### Crystals of two elements: calculated formation energy and mean nearest-neighbour distance

The following values of formation energy and mean nearest-neighbour distance for 17 crystals of two elements are calculated, not measured. The calculations used PBE+rVV10L as implemented in VASP. The mean atomic mass is not a calculated result but follows directly from the formula.

```
crystal             formation energy (eV/atom)  mean nearest-neighbour distance (Å)  mean atomic mass (u)
Bi4As (I4/mmm)                           0.137                                 3.24                182.17
Sn4As (I4/mmm)                           0.017                                 3.13                109.95
SbSe (NiAs type)                        -0.026                                 3.00                100.37
Ta2Nb3 (R-3m)                           -0.009                                 2.82                128.12
GaPt3 (Cu3Au type)                      -0.442                                 2.78                163.74
MnPt (P4/mmm)                           -0.448                                 2.71                125.01
MnPd (P4/mmm)                           -0.246                                 2.70                 80.68
Cu3Sn (Pmmn)                            -0.020                                 2.63                 77.34
Mg3P2 (Pn-3m)                           -0.485                                 2.60                 26.97
NbSi2 (P6_422)                          -0.590                                 2.59                 49.69
MnGa4 (Im-3m)                           -0.188                                 2.42                 66.77
Si5Sn (P3m1)                             0.114                                 2.40                 43.19
InP3 (R-3m)                             -0.094                                 2.33                 51.94
GeP3 (R-3m)                             -0.032                                 2.30                 41.39
CoSi (Pnma)                             -0.547                                 2.28                 43.51
MoN (WC type)                           -0.430                                 2.18                 54.98
MoN (P6_3mc)                            -0.528                                 2.15                 54.98
```

In terms of mean nearest-neighbour distance, Bi4As comes top with 3.24 Å and MoN (P6_3mc) bottom with 2.15 Å. Crystals with a higher mean atomic mass generally have a larger mean nearest-neighbour distance as well, though not without exception. MoN (WC type) does not follow this pattern: its mean atomic mass is higher than that of Mg3P2 (54.98 u against 26.97 u), yet its mean nearest-neighbour distance is smaller (2.18 Å against 2.60 Å).